For 16 films with (100) faces that contain silicon we calculated the surface energy and work function with PBE in VASP 6.6.1, and the results are in the table below.

```
crystal          crystal structure   film  surface energy (J/m²)  work function (eV)
LaSi2(100)                I4_1/amd  6.5 Å                    1.0                3.54
ScVSi2(100)                 Pmn2_1  5.4 Å                    1.6                3.84
TiSi2(100)                    Fddd  6.0 Å                    2.1                3.99
LaPt2Si2(100)               P4/nmm  8.6 Å                    1.1                4.00
GdPdRuSi2(100)               I-4m2  6.1 Å                    1.7                4.06
HfNiSi2(100)                Pmn2_1  5.8 Å                    1.4                4.25
W2MoSi6(100)                  Fmmm  6.8 Å                    2.2                4.29
TiTaSi2Ge2(100)                 C2  8.6 Å                    1.6                4.32
W3Si4Ge2(100)                 Fmm2  9.2 Å                    2.0                4.40
LuRu2Si2(100)               I4/mmm  8.3 Å                    2.2                4.46
Ti2CoNiSi2(100)             Pmn2_1  5.5 Å                    2.5                4.47
CoNiSi4(100)                P4/nmm  3.8 Å                    1.5                4.52
ZrTaIr2Si2(100)             Pmn2_1  7.8 Å                    2.6                4.53
TiCoSi(100)                   Pnma  6.1 Å                    2.6                4.61
VCoNiSi6(100)                 I4mm  7.2 Å                    1.4                4.62
Pt2SiGe(100)                  Pmma  5.0 Å                    0.6                4.76
```

The largest work function in the table belongs to Pt2SiGe(100) (4.76 eV), the smallest work function to LaSi2(100) (3.54 eV). In this table the surface energy and the work function do not seem to be related in any clear way. The mean work function is 4.55 eV for the 4 crystals that contain cobalt and 4.20 eV for all other crystals in the table.